### Computed ionisation energy and band gap for films that contain gallium

Below are 9 films that contain gallium. The ionisation energy and band gap in the table come from r2SCAN+D3(BJ) calculations run in the unnamed plane-wave code. Before these calculations, the structures had been relaxed with r2SCAN.

<table>
<tr><th>crystal</th><th>crystal structure</th><th>film</th><th>ionisation energy (eV)</th><th>band gap (eV)</th></tr>
<tr><td>GaIn5N6(10-10)</td><td>P31m</td><td>5.2 Å</td><td>5.133</td><td>0.478</td></tr>
<tr><td>ScGa3C3(11-20)</td><td>P-6m2</td><td>6.9 Å</td><td>3.818</td><td>0.500</td></tr>
<tr><td>Ga3InSb2As2(11-20)</td><td>P3m1</td><td>10.7 Å</td><td>4.895</td><td>0.890</td></tr>
<tr><td>AlGaIn2Sb4(010)</td><td>Cm</td><td>9.1 Å</td><td>4.866</td><td>1.001</td></tr>
<tr><td>AlGa3P2N2(010)</td><td>Cm</td><td>5.3 Å</td><td>5.553</td><td>1.230</td></tr>
<tr><td>Sr2GaSbO6(100)</td><td>I4/m</td><td>8.3 Å</td><td>6.207</td><td>1.715</td></tr>
<tr><td>Ga2O3(001)</td><td>C2/m</td><td>16.9 Å</td><td>7.064</td><td>1.751</td></tr>
<tr><td>Al2Ga2GeO8(001)</td><td>C2/m</td><td>15.2 Å</td><td>6.993</td><td>2.151</td></tr>
<tr><td>LuGaO3(11-20)</td><td>R3c</td><td>5.4 Å</td><td>6.586</td><td>3.235</td></tr>
</table>

Of all entries, LuGaO3(11-20) has the largest band gap (3.235 eV), while the band gap of GaIn5N6(10-10) is smallest (0.478 eV). There is a tendency for the band gap to be larger where the ionisation energy is higher. GaIn5N6(10-10) has a higher ionisation energy than AlGaIn2Sb4(010) (5.133 eV vs. 4.866 eV), yet the band gap of GaIn5N6(10-10) is smaller: 0.478 eV vs. 1.001 eV. The mean band gap is 2.213 eV among the 4 crystals that contain oxygen and 0.820 eV among the others.